**Calculated defect formation energy, outward shift of the neighbours and maximum shift of a host atom of point defects in crystals that contain gallium**

The defect formation energy, outward shift of the neighbours and maximum shift of a host atom in this table were calculated for 16 point defects in crystals that contain gallium with r2SCAN+D3(BJ). The calculations were run in the unnamed plane-wave code.

| crystal | crystal structure | defect | defect formation energy (eV) | mean outward shift of neighbours (Å) | max. shift of a host atom (Å) |
|---|---|---|---|---|---|
| GaIn3Se3S | P3m1 | Se-on-S antisite, cell of 32 atoms | 0.202 | 0.03 | 0.04 |
| AlGa7Se5S3 | P3m1 | S-on-Se antisite (site 5 of 5), cell of 48 atoms | -0.334 | -0.05 | 0.05 |
| Al2GaN3 | Cmc2_1 | Al-on-Ga antisite, cell of 48 atoms | -1.960 | -0.05 | 0.05 |
| AlGaO3 | C2/m | Al-on-Ga antisite, cell of 30 atoms | -3.025 | -0.05 | 0.07 |
| Ga4InCu3O8 | Pmm2 | In-on-Ga antisite (site 1 of 2), cell of 32 atoms | 1.504 | 0.11 | 0.13 |
| Ga3InS4 | P3m1 | S vacancy (site 2 of 4), cell of 31 atoms | 3.608 | -0.13 | 0.13 |
| GaN | wurtzite | N vacancy, +2% biaxial strain in the (0001) plane, cell of 35 atoms | 3.080 | -0.05 | 0.14 |
| Ti3Ga | P6_3/mmc | Ti vacancy, cell of 23 atoms | 2.206 | -0.04 | 0.18 |
| Ga3InTe2Se2 | P3m1 | Te vacancy (next to 3 Ga), cell of 31 atoms | 2.831 | -0.20 | 0.21 |
| Ga4PN3 | P-43m | N-on-P antisite, cell of 64 atoms | -1.696 | -0.24 | 0.24 |
| Al3Ga5Se4S4 | P3m1 | S vacancy (site 2 of 4), cell of 47 atoms | 3.651 | -0.25 | 0.25 |
| CaGa2O4 | spinel | Ga vacancy, cell of 27 atoms | 9.517 | 0.22 | 0.31 |
| Ga6As3P2N | Cm | Ga vacancy (site 2 of 6), cell of 35 atoms | 4.260 | 0.35 | 0.35 |
| GaInP2 | R-3m | Ga-on-P antisite, cell of 28 atoms | 0.025 | 0.22 | 0.41 |
| Al4Ga2P3N3 | P3m1 | N vacancy (site 1 of 3), cell of 47 atoms | 4.429 | -0.02 | 0.42 |
| LaGaSe2O | Pca2_1 | O vacancy, cell of 39 atoms | 5.907 | 0.20 | 0.62 |

At 9.517 eV, the defect formation energy of the Ga vacancy in CaGa2O4 is the highest listed here. The lowest value, -3.025 eV, is that of the Al-on-Ga antisite in AlGaO3. In general, the maximum shift of a host atom tends to be larger where the defect formation energy is higher, though not in every case. The S vacancy in Ga3InS4 goes against this trend. Its defect formation energy is higher than that of the Ga-on-P antisite in GaInP2, 3.608 eV against 0.025 eV. Yet its maximum shift of a host atom is smaller, 0.13 Å against 0.41 Å. All defects here are neutral. Their energies refer to atoms exchanged with the pure elements.